**Table of formation energy and minimum direct gap for crystals that contain tellurium**

The table lists formation energy and minimum direct gap for 7 crystals that contain tellurium, calculated with PBEsol in Quantum ESPRESSO 7.5. Mean atomic mass: obtained from the formula, not computed.

| crystal | formation energy (eV/atom) | minimum direct gap (eV) | mean atomic mass (u) |
|---|---|---|---|
| SrGeTeO6 (P312) | -1.85 | 3.35 | 42.6 |
| Ca2TeSeO6 (Pm) | -1.89 | 1.89 | 38.3 |
| ZnBeTeSe (P3m1) | -0.52 | 1.31 | 70.2 |
| CsNa2CuTe2 (P4mm) | -0.38 | 0.46 | 82.9 |
| Cd5TeS4 (I-4m2) | -0.55 | 0.44 | 81.8 |
| Cd5TeSeS3 (Imm2) | -0.54 | 0.42 | 86.5 |
| Ge4SnTe2Se3 (I4mm) | -0.19 | 0.28 | 90.1 |

The table shows a tendency for the minimum direct gap to be smaller in crystals whose mean atomic mass is higher. Against the trend, SrGeTeO6, although its mean atomic mass (42.6 u) is higher than that of Ca2TeSeO6 (38.3 u), has a minimum direct gap of 3.35 eV, which is larger than the 1.89 eV of Ca2TeSeO6. Of all entries, SrGeTeO6 has the largest minimum direct gap, 3.35 eV, and Ge4SnTe2Se3 the smallest minimum direct gap, 0.28 eV.